The following table contains calculated values of the Young's modulus, effective electron mass and bulk modulus for 8 crystals that contain oxygen. The calculations were carried out in SIESTA with LDA.

| crystal | structure | Young's modulus (GPa) | electron mass (mₑ) | bulk modulus (GPa) |
|---|---|---|---|---|
| ZrO2 | fluorite | 341.8 | 0.711 | 283.3 |
| BaSnO3 | cubic perovskite | 265.6 | 0.138 | 160.2 |
| AlGa2InO6 | R3 | 257.1 | 0.253 | 209.7 |
| KNbO3 | R3m | 182.4 | 0.459 | 179.6 |
| ZnCdRh4O8 | F-43m | 131.6 | 0.768 | 215.8 |
| Ca4SbPO | I4mm | 101.4 | 0.212 | 60.9 |
| SnPbO2 | P4mm | 58.0 | 0.238 | 43.4 |
| SnSiO4 | F-43m | 50.3 | 0.535 | 107.8 |

For most entries, a larger effective electron mass is accompanied by a higher bulk modulus. An exception is found in SnPbO2 and BaSnO3: SnPbO2 has the larger effective electron mass of the two (0.238 mₑ against 0.138 mₑ), yet its bulk modulus is lower than that of BaSnO3 (43.4 GPa against 160.2 GPa). Another deviation is observed for SnSiO4 relative to AlGa2InO6. The effective electron mass of SnSiO4 is larger (0.535 mₑ versus 0.253 mₑ), whereas the bulk modulus of SnSiO4, at 107.8 GPa, is lower than that of AlGa2InO6, at 209.7 GPa. The smallest effective electron mass is obtained for BaSnO3, with 0.138 mₑ, and the largest for ZnCdRh4O8, with 0.768 mₑ.